Calculations with r2SCAN in the unnamed code gave the lattice parameter a, density and density of states near the Fermi level of 10 crystals of space group P2_13, which the table reports. Unlike the other columns, the mean atomic mass comes directly from the formula.

| crystal | a (Å) | density (g/cm³) | DOS within 0.2 eV of the Fermi level (states/eV per atom) | mean atomic mass (u) |
|---|---|---|---|---|
| WGe | 4.97 | 13.9 | 0.58 | 128 |
| TaGe | 5.11 | 12.6 | 0.28 | 127 |
| AlPt | 4.88 | 12.7 | 0.16 | 111 |
| MoGe | 4.97 | 9.1 | 0.69 | 84 |
| NbGe | 5.14 | 8.1 | 0.39 | 83 |
| AlAg | 5.10 | 6.7 | 0.23 | 67 |
| AlPd | 4.87 | 7.7 | 0.23 | 67 |
| VGe | 4.84 | 7.2 | 0.48 | 62 |
| NiSi | 4.46 | 6.5 | 0.31 | 43 |
| CrSi | 4.56 | 5.6 | 0.96 | 40 |

Ordering the crystals by mean atomic mass shows that the density is generally higher where the mean atomic mass is higher. The tendency does not hold for TaGe compared with AlPt. Although the mean atomic mass of TaGe is higher, at 127 u against 111 u, its density of 12.6 g/cm³ is lower than the 12.7 g/cm³ of AlPt. In the series VGe 7.2 g/cm³, NbGe 8.1 g/cm³, TaGe 12.6 g/cm³, one element moves down a group of the periodic table, and the density rises at every step.